Here we have 11 crystals of space group P4/mmm. Their maximum zone-centre phonon frequency without LO shift, product of resistivity and mean free path and c-axis Drude plasma energy were computed with r2SCAN, using the unnamed plane-wave code.

```
crystal,"max. phonon at Γ, no LO shift (cm⁻¹)",resistivity × mean free path (×10⁻¹⁶ Ω m²),c-axis Drude plasma energy (eV)
In2Co,229.85,10.9,4.225
HfTaC2,628.24,9.8,7.039
TiTaCN,614.91,7.1,7.578
ZrTaGe2,285.78,14.0,4.777
AlCo2W,368.91,13.3,4.500
TaCo2Ru,241.33,7.3,5.578
ZrTaAl2,315.19,11.8,5.284
InNi2Au,221.73,22.5,4.217
Nb2CuRu,218.72,11.1,3.193
Ta3Ru2W,205.82,14.0,2.865
Al2CuIr,403.34,13.1,6.600
```

There is a clear tendency in the table for a higher c-axis Drude plasma energy to come with a higher maximum zone-centre phonon frequency without LO shift. The tendency does not hold for TaCo2Ru compared with AlCo2W. Although the c-axis Drude plasma energy of TaCo2Ru is higher, at 5.578 eV against 4.500 eV, its maximum zone-centre phonon frequency without LO shift of 241.33 cm⁻¹ is lower than the 368.91 cm⁻¹ of AlCo2W. Of all entries, HfTaC2 has the highest maximum zone-centre phonon frequency without LO shift, at 628.24 cm⁻¹, and Ta3Ru2W the lowest, at 205.82 cm⁻¹.